Table of gap between filled and empty levels and maximum atomic spin moment for point defects in crystals that contain oxygen

This table gives calculated values of the gap between filled and empty levels and maximum atomic spin moment for 6 point defects in crystals that contain oxygen. The calculations were carried out with PBEsol0 in the unnamed plane-wave code. Before these calculations, the structures had been relaxed with PBEsol.

\begin{tabular}{lrrrr}
\hline
crystal & crystal structure & defect & gap between filled and empty levels (eV) & max. spin moment of an atom (μB) \\
\hline
Mg3MnO4 & C2/m & O vacancy (next to 5 Mg and 1 Mn), cell of 31 atoms & 3.2 & 4.2 \\
Zr3GeO8 & I-42m & Nb-doped, cell of 24 atoms & 3.1 & 0.5 \\
Hf2TiVO8 & Pm & O vacancy (site 1 of 8), cell of 23 atoms & 1.7 & 0.7 \\
NaLiNb2O6 & R3 & F-doped, cell of 40 atoms & 1.5 & 0.2 \\
Zr2HfGeO8 & Pm & Sc-doped, cell of 24 atoms & 1.3 & 0.5 \\
SiGeN2O & P2\_1 & Al-doped, cell of 30 atoms & 1.0 & 0.3 \\
\hline
\end{tabular}

The gap between filled and empty levels ranges from 1.0 eV for Al-doped SiGeN2O to 3.2 eV for the O vacancy in Mg3MnO4. As a rule, though not without exceptions, the crystals whose gap between filled and empty levels is larger are also those whose maximum atomic spin moment is larger. Not every pair follows this rule. With 3.1 eV against 1.7 eV, Nb-doped Zr3GeO8 has a larger gap between filled and empty levels than the O vacancy in Hf2TiVO8, but its maximum atomic spin moment is smaller: 0.5 μB compared with 0.7 μB.